## Elastic constant C11, elastic constant C44 and maximum zone-centre phonon frequency without LO shift for a set of crystals that contain titanium

The elastic constant C11, elastic constant C44 and maximum zone-centre phonon frequency without LO shift listed here for 9 crystals that contain titanium are calculated values. We obtained them with MACE-MPA-0 in MACE.

```
crystal    structure  C11 (GPa)  C44 (GPa)  max. phonon at Γ, no LO shift (cm⁻¹)
TiCuPtMo9       P4mm     183.85       44.5                                   201
TiNb4N5       I4/mmm     424.93       71.8                                   546
ZrTiNbN3        P3m1     411.64      155.0                                   498
Ti4CdP4S      I4/mmm      84.66        8.4                                   338
TiTaPb2O6      Fm-3m     241.89       65.4                                   652
Ti2AlB      P6_3/mmc     158.08       79.9                                   470
TiBiO3           R3m     179.71       45.4                                   454
LiTi2Se4      spinel      55.99       21.3                                   346
TiTa8AlC6      P-6m2     464.85       91.0                                   641
```

The elastic constant C44 ranges from 8.4 GPa for Ti4CdP4S to 155.0 GPa for ZrTiNbN3. As a rule, the elastic constant C11 is higher where the elastic constant C44 is higher. This is a tendency, not a strict law. Compare Ti2AlB with TiCuPtMo9. Although Ti2AlB has the higher elastic constant C44 (79.9 GPa, against 44.5 GPa), its elastic constant C11 of 158.08 GPa is lower than the 183.85 GPa of TiCuPtMo9.